Data brief: band gaps of crystals of space group Pnma

Calculations with r2SCAN in VASP gave the band gaps of 12 crystals of space group Pnma, which are listed in the table. The crystal structures had been relaxed with PBEsol before these calculations. Unlike the other columns, the mean atomic mass came from the formula rather than from the calculations.

| crystal | mean atomic mass (u) | band gap (eV) |
|---|---|---|
| CdSeO3 | 47.9 | 3.771 |
| SrCaSi | 51.9 | 0.650 |
| CrPbO4 | 53.9 | 2.022 |
| ZrVP | 57.7 | 0.000 |
| TiNiGe | 59.7 | 0.000 |
| Ca3Au | 79.3 | 0.000 |
| PbF2 | 81.7 | 4.776 |
| CsPbCl3 | 89.3 | 3.686 |
| NbIrSi | 104.4 | 0.000 |
| SbSeI | 109.2 | 1.276 |
| IrSi | 110.2 | 0.000 |
| Ba2Sn | 131.1 | 0.186 |

Across the entries, the mean atomic mass and the band gap varied without a clear pattern between them.